The table lists the mean nearest-neighbour distance and density of 17 crystals of three elements, calculated with WC in GPAW 26.7.0.

```
crystal,structure,mean nearest-neighbour distance (Å),density (g/cm³)
CaPbBi2,P4/mmm,3.43,9.3
CsCdCl3,cubic perovskite,2.81,4.2
LiMg2Pd,Heusler,2.79,4.0
Sr3PbO,Pm-3m,2.78,6.0
Al2PtIr,P4/mmm,2.62,13.1
Ga4Sb3As,P-43m,2.56,5.5
Ga3SbAs2,P3m1,2.49,5.4
MnAlCo2,Heusler,2.44,7.4
Al3SbP2,I-4m2,2.44,3.2
Zn3CdS4,P3m1,2.34,4.4
BaZrO3,cubic perovskite,2.26,6.3
SiPbS3,R3c,2.22,4.1
HfTiN2,P4/mmm,2.19,10.0
YAl2N3,P-3m1,2.14,5.0
AlCo3C,Pm-3m,2.00,7.1
ScTaO4,Cmmm,2.00,6.8
TiNiF6,Fm-3m,1.89,3.2
```

Although their mean nearest-neighbour distance is almost equal, at 2.22 Å for SiPbS3 and 2.19 Å for HfTiN2, the two differ clearly in density: 4.1 g/cm³ against 10.0 g/cm³. The mean nearest-neighbour distance and the density show no clear relation in this set.